Calculated density of states near the Fermi level and work function of films that contain cobalt

For 9 films that contain cobalt, the density of states near the Fermi level and work function were calculated with PBE using VASP 6.6.1. The results are given below. Structural relaxation preceded these calculations and was carried out with LDA.

| crystal | crystal structure | film | DOS within 0.2 eV of the Fermi level (states/eV per atom) | work function (eV) |
|---|---|---|---|---|
| AlCo(110) | CsCl type | 5.9 Å | 0.807 | 4.8 |
| Co4Ru3(100) | C2/m | 12.4 Å | 1.632 | 4.8 |
| CoNiSiGe(110) | P4mm | 4.4 Å | 0.791 | 4.8 |
| MnCo2Si(110) | Heusler | 5.8 Å | 0.805 | 4.7 |
| CoRe3(10-10) | P6_3/mmc | 9.2 Å | 0.882 | 4.7 |
| AlCoW(0001) | P3_112 | 10.7 Å | 0.633 | 4.5 |
| CoRe2W(10-10) | – | 9 Å, W at the surface | 1.115 | 4.5 |
| Al3Co(111) | Cu3Au type | 4.3 Å | 0.750 | 4.5 |
| LaCo2Ge(11-20) | R-3m | 8.1 Å | 1.041 | 3.5 |

The highest density of states near the Fermi level in the table belongs to Co4Ru3(100), at 1.632 states/eV per atom. The lowest density of states near the Fermi level belongs to AlCoW(0001), at 0.633 states/eV per atom. The density of states near the Fermi level varies without clear dependence on the work function in this table. For the 3 crystals that contain aluminium, the mean density of states near the Fermi level is 0.730 states/eV per atom. For the remaining crystals it is 1.044 states/eV per atom.